The maximum zone-centre phonon frequency without LO shift and mean nearest-neighbour distance of crystals that contain lead as calculated

Here we gather the calculated maximum zone-centre phonon frequency without LO shift and mean nearest-neighbour distance of 13 crystals that contain lead. Every value was obtained with PET-OMat-S using UPET.

| crystal | structure | max. phonon at Γ, no LO shift (cm⁻¹) | mean nearest-neighbour distance (Å) |
|---|---|---|---|
| Zn2CdPb | F-43m | 83.81 | 3.0760 |
| Mg2Pb2TeSe3 | R3m | 273.98 | 2.7295 |
| Ge13Pb3 | P3m1 | 253.09 | 2.5551 |
| SiGe2Pb | P-4m2 | 330.64 | 2.5450 |
| VGe2Pb | P3m1 | 269.82 | 2.6539 |
| Ge3PbSe8 | Cmmm | 192.01 | 2.5932 |
| Pb5TeS4 | I-4m2 | 215.98 | 2.9015 |
| Mg5PbS6 | P3m1 | 380.33 | 2.4984 |
| CdCo4PbB4 | Cmmm | 896.41 | 2.0967 |
| PbBi2Te4 | I-4m2 | 108.82 | 3.1205 |
| CdPbSe2 | R3m | 171.78 | 2.7849 |
| PbS | NiAs type | 234.23 | 3.0200 |
| Re6GePbC2 | P4/mmm | 762.44 | 2.2379 |

As a tendency, the crystals whose maximum zone-centre phonon frequency without LO shift is higher show a smaller mean nearest-neighbour distance, even if a few do not fit. Compare Mg2Pb2TeSe3 with Ge13Pb3: Mg2Pb2TeSe3 has the higher maximum zone-centre phonon frequency without LO shift, 273.98 cm⁻¹ against 253.09 cm⁻¹, while its mean nearest-neighbour distance of 2.7295 Å is larger than the 2.5551 Å of Ge13Pb3. PbS and Ge3PbSe8 also do not follow the pattern, since PbS has the higher maximum zone-centre phonon frequency without LO shift of the two, 234.23 cm⁻¹ to 192.01 cm⁻¹, while its mean nearest-neighbour distance of 3.0200 Å is larger than the 2.5932 Å of Ge3PbSe8.